The lattice parameter a and density of crystals of space group P2_13

For 6 crystals of space group P2_13, the lattice parameter a and density were calculated with TPSS in VASP. The values are collected in the following table. The mean atomic mass in the table is not a calculated result but follows directly from the chemical formula.

| crystal | a (Å) | density (g/cm³) | mean atomic mass (u) |
|---|---|---|---|
| ZnPt | 4.88 | 14.9 | 130.2 |
| AlPt | 4.89 | 12.6 | 111.0 |
| MgPt | 5.07 | 11.2 | 109.7 |
| BeAu | 4.69 | 13.2 | 103.0 |
| RuSi | 4.70 | 8.2 | 64.6 |
| FeSi | 4.41 | 6.5 | 42.0 |

For most pairs of crystals, the one with the higher mean atomic mass also has the larger lattice parameter a. The trend does not hold for ZnPt and MgPt. Although the mean atomic mass of ZnPt is higher, at 130.2 u compared with 109.7 u, its lattice parameter a is smaller: 4.88 Å against 5.07 Å. The lattice parameter a ranges from 4.41 Å for FeSi to 5.07 Å for MgPt. Averaged over the 3 crystals that contain platinum, the lattice parameter a is 4.95 Å. For the remaining crystals the mean is 4.60 Å.